**Computed distance to the site's neighbours, change in volume per atom and maximum gap near the Fermi level for point defects in crystals that contain oxygen**

The table below gives the distance to the site's neighbours, change in volume per atom and maximum gap near the Fermi level for 12 point defects in crystals that contain oxygen, all of them calculated with PBEsol in the unnamed plane-wave code.

```
crystal     crystal structure                                                            defect  mean distance to neighbours (Å)  change in volume (%)  max. gap near the Fermi level (eV)
K2Ge2Pb2O7                P-3                                        Cs-doped, cell of 39 atoms                            3.038                 1.774                               3.027
La2Ti2O7               Cmc2_1                                         Y-doped, cell of 44 atoms                            2.670                -0.942                               2.886
ZrTiPb2O6                P4mm                                         F-doped, cell of 30 atoms                            2.124                 1.466                               2.555
LiInO2               I4_1/amd                                                            10% Mg                            2.100                 0.844                               1.732
TaInO4                   P2/c                                                           6.25% H                            2.092                 0.833                               3.233
K2TaNbO6                   Pm                                        Hf-doped, cell of 40 atoms                            2.067                 1.174                               2.070
BSbO4                I4_1/amd                                                          12.5% Mo                            2.059                -0.389                               1.776
TiO2                 I4_1/amd                                                           2.78% H                            2.035                -0.109                               2.216
TaNbO5                   P2/m                                         N-doped, cell of 28 atoms                            1.984                 0.651                               1.306
ZnO                  P4_2/mnm  N-doped, +3% biaxial strain in the (001) plane, cell of 32 atoms                            1.936                -0.478                               0.427
WMoO6                    P4mm                                        Ta-doped, cell of 32 atoms                            1.932                 0.880                               0.473
Ga2O3                    C2/m                                        Ni-doped, cell of 30 atoms                            1.849                -0.079                               0.674
```

The maximum gap near the Fermi level ranges from 0.427 eV for N-doped ZnO to 3.233 eV for TaInO4 with 6.25% H. I observe a general tendency for the maximum gap near the Fermi level to be larger in crystals whose distance to the site's neighbours is larger, with some exceptions. This does not hold for LiInO2 with 10% Mg and TiO2 with 2.78% H. Although LiInO2 with 10% Mg has the larger distance to the site's neighbours (2.100 Å against 2.035 Å), its maximum gap near the Fermi level (1.732 eV) is smaller than that of TiO2 with 2.78% H (2.216 eV).